### The basal-plane product of resistivity and mean free path, density, density of states near the Fermi level and c-axis Drude plasma energy of crystals of space group R-3m, as calculated

Below, the basal-plane product of resistivity and mean free path, density, density of states near the Fermi level and c-axis Drude plasma energy are listed for 14 crystals of space group R-3m. These values were obtained from calculations with PBE in GPAW.

| crystal | basal-plane product of resistivity and mean free path (×10⁻¹⁶ Ω m²) | density (g/cm³) | DOS within 0.2 eV of the Fermi level (states/eV per atom) | c-axis Drude plasma energy (eV) |
|---|---|---|---|---|
| TaNbGe2 | 10.52 | 9.6 | 0.676 | 4.5 |
| Li3Al2 | 15.75 | 1.5 | 0.197 | 5.0 |
| ZrTaGe2 | 15.24 | 9.0 | 0.553 | 4.1 |
| TaNbC2 | 7.48 | 11.0 | 0.345 | 6.7 |
| In | 7.89 | 6.9 | 0.416 | 10.4 |
| CoIr | 4.23 | 16.1 | 1.425 | 7.2 |
| HfNbGe2 | 14.31 | 9.1 | 0.575 | 3.5 |
| TiTaB2 | 9.02 | 8.7 | 0.370 | 6.2 |
| TaMoSi2 | 8.23 | 8.4 | 0.920 | 5.0 |
| NbAlC2 | 15.62 | 5.7 | 0.184 | 4.5 |
| HfNbC2 | 11.19 | 10.3 | 0.326 | 5.9 |
| HfTaC2 | 10.55 | 13.4 | 0.284 | 6.4 |
| TiTaSi2 | 11.58 | 7.0 | 0.614 | 4.1 |
| Li3Ga2 | 14.26 | 3.4 | 0.192 | 5.0 |

Where the c-axis Drude plasma energy is higher, the basal-plane product of resistivity and mean free path is mostly smaller. An exception is seen with Li3Al2 and TiTaSi2: Li3Al2 has the higher c-axis Drude plasma energy (5.0 eV against 4.1 eV), yet its basal-plane product of resistivity and mean free path (15.75 ×10⁻¹⁶ Ω m²) is larger than that of TiTaSi2 (11.58 ×10⁻¹⁶ Ω m²).